MACE was used to calculate change in volume per atom and distance to the site's neighbours at the MACE-MPA-0 level for 8 point defects in crystals that contain nitrogen, and the table reports the values obtained.

| crystal | crystal structure | defect | change in volume (%) | mean distance to neighbours (Å) |
|---|---|---|---|---|
| HfTi3N4 | R-3m | Zr-doped, cell of 32 atoms | 0.22 | 2.2519 |
| Si2GeN4 | P2_1/m | V-doped, cell of 28 atoms | 0.34 | 1.8326 |
| ZrHfTiN3 | P3m1 | C-doped, cell of 24 atoms | 0.45 | 2.2604 |
| AlGa4N5 | I-4 | C-doped, cell of 30 atoms | 0.63 | 1.9591 |
| SiN2 | Pa-3 | Al-doped, cell of 24 atoms | 0.82 | 1.9628 |
| Zr8CN7 | C2/m | S-doped, cell of 32 atoms | 2.70 | 2.4927 |
| Nb3MoN4 | Pmm2 | 16.7% Sb | 3.16 | 2.3795 |
| Hf3Ti2CN4 | R3m | 16.7% Pb | 5.37 | 2.5160 |

On the whole, change in volume per atom follows distance to the site's neighbours. Entries with a larger distance to the site's neighbours mostly show a larger change in volume per atom. Zr-doped HfTi3N4 and C-doped AlGa4N5 deviate from this tendency. Zr-doped HfTi3N4 has the larger distance to the site's neighbours of the two (2.2519 Å against 1.9591 Å), yet its change in volume per atom is smaller than that of C-doped AlGa4N5 (0.22 % against 0.63 %). Another exception occurs for C-doped ZrHfTiN3 relative to Al-doped SiN2. Distance to the site's neighbours: 2.2604 Å for C-doped ZrHfTiN3, 1.9628 Å for Al-doped SiN2, so the distance to the site's neighbours of C-doped ZrHfTiN3 is larger. Change in volume per atom: 0.45 % for C-doped ZrHfTiN3, 0.82 % for Al-doped SiN2, so the change in volume per atom of C-doped ZrHfTiN3 is smaller. The distance to the site's neighbours is almost equal for S-doped Zr8CN7 (2.4927 Å) and Hf3Ti2CN4 with 16.7% Pb (2.5160 Å). The change in volume per atom, however, differs clearly: 2.70 % against 5.37 %.